### Films that contain lead: band gap and surface energy

The following table collects calculated values of the band gap and surface energy for 8 films that contain lead. Each value was obtained with PBE, as implemented in PySCF 2.15.1.

| crystal | crystal structure | film | band gap (eV) | surface energy (J/m²) |
|---|---|---|---|---|
| SnPb2S3(010) | P2_1/m | 4.2 Å | 1.6 | 0.2 |
| Pb2TeSe(11-20) | R-3m | 4.5 Å | 1.3 | 0.2 |
| Pb2SeS(11-20) | R-3m | 8.6 Å | 1.2 | 0.3 |
| SnPbBi2(11-20) | P3m1 | 10.1 Å | 0.0 | 0.3 |
| SnPbTeS(11-20) | R3m | 6.6 Å | 0.5 | 0.4 |
| Pb5SeS4(100) | C2/m | 6.2 Å | 0.7 | 0.5 |
| SnPb4Se5(100) | I4/mmm | 6.6 Å | 0.0 | 0.5 |
| PbS(110) | rock salt | 6.4 Å | 0.0 | 0.6 |

A higher surface energy usually goes together with a smaller band gap in this table. The tendency does not hold for Pb5SeS4(100) and SnPbBi2(11-20): Pb5SeS4(100) has the higher surface energy, 0.5 J/m² against 0.3 J/m², but a larger band gap, 0.7 eV against 0.0 eV.